Volume per atom and density were calculated for 17 crystals of two elements with PBE in the unnamed plane-wave code and are collected below. Note on mean atomic mass: derived from the formula only.

```json
[
  {"crystal": "Si2C", "structure": "P3_112", "volume per atom (Å³)": 14.3, "density (g/cm³)": 2.64, "mean atomic mass (u)": 23},
  {"crystal": "Hf2H", "structure": "R-3m", "volume per atom (Å³)": 16.3, "density (g/cm³)": 12.13, "mean atomic mass (u)": 119},
  {"crystal": "Ta5W", "structure": "P4/mmm", "volume per atom (Å³)": 18.3, "density (g/cm³)": 16.50, "mean atomic mass (u)": 181},
  {"crystal": "Sn3H", "structure": "I4/mmm", "volume per atom (Å³)": 23.0, "density (g/cm³)": 6.43, "mean atomic mass (u)": 89},
  {"crystal": "Ti2W3", "structure": "I4/mmm", "volume per atom (Å³)": 16.3, "density (g/cm³)": 13.15, "mean atomic mass (u)": 129},
  {"crystal": "Zn2Cu", "structure": "I4/mmm", "volume per atom (Å³)": 13.6, "density (g/cm³)": 7.93, "mean atomic mass (u)": 65},
  {"crystal": "ZnS", "structure": "P3_221", "volume per atom (Å³)": 19.7, "density (g/cm³)": 4.11, "mean atomic mass (u)": 49},
  {"crystal": "NiSi", "structure": "P4/mmm", "volume per atom (Å³)": 11.3, "density (g/cm³)": 6.36, "mean atomic mass (u)": 43},
  {"crystal": "Mg5Se2", "structure": "C2/c", "volume per atom (Å³)": 22.3, "density (g/cm³)": 2.97, "mean atomic mass (u)": 40},
  {"crystal": "Ta2Ag", "structure": "P6/mmm", "volume per atom (Å³)": 18.4, "density (g/cm³)": 14.15, "mean atomic mass (u)": 157},
  {"crystal": "MgB5", "structure": "P6/mmm", "volume per atom (Å³)": 7.7, "density (g/cm³)": 2.80, "mean atomic mass (u)": 13},
  {"crystal": "TiSn5", "structure": "R-3m", "volume per atom (Å³)": 26.3, "density (g/cm³)": 6.76, "mean atomic mass (u)": 107},
  {"crystal": "CaSn2", "structure": "I4/mmm", "volume per atom (Å³)": 29.0, "density (g/cm³)": 5.29, "mean atomic mass (u)": 92},
  {"crystal": "Fe3I", "structure": "Cu3Au type", "volume per atom (Å³)": 15.1, "density (g/cm³)": 8.11, "mean atomic mass (u)": 74},
  {"crystal": "GaF", "structure": "Imm2", "volume per atom (Å³)": 23.1, "density (g/cm³)": 3.19, "mean atomic mass (u)": 44},
  {"crystal": "HfC5", "structure": "P4/mmm", "volume per atom (Å³)": 13.7, "density (g/cm³)": 4.84, "mean atomic mass (u)": 40},
  {"crystal": "SrTe", "structure": "rock salt", "volume per atom (Å³)": 37.9, "density (g/cm³)": 4.71, "mean atomic mass (u)": 108}
]
```

The highest density belongs to Ta5W (16.50 g/cm³) and the lowest to Si2C (2.64 g/cm³). Where the density is higher, the mean atomic mass is mostly higher too. Zn2Cu and SrTe go against the trend. Density: 7.93 g/cm³ and 4.71 g/cm³. Mean atomic mass: 65 u and 108 u, so the mean atomic mass of Zn2Cu is lower. The volume per atom of SrTe is 37.9 Å³, that of Zn2Cu is 13.6 Å³. This is why SrTe ends up less dense than Zn2Cu despite its heavier atoms. Another exception: the density of HfC5 is higher than that of GaF (4.84 g/cm³ vs. 3.19 g/cm³), yet the mean atomic mass of HfC5 is lower (40 u vs. 44 u). For GaF the mean atomic mass is higher than for HfC5, yet GaF has the lower density. Its atoms occupy 23.1 Å³ each, those of HfC5 13.7 Å³.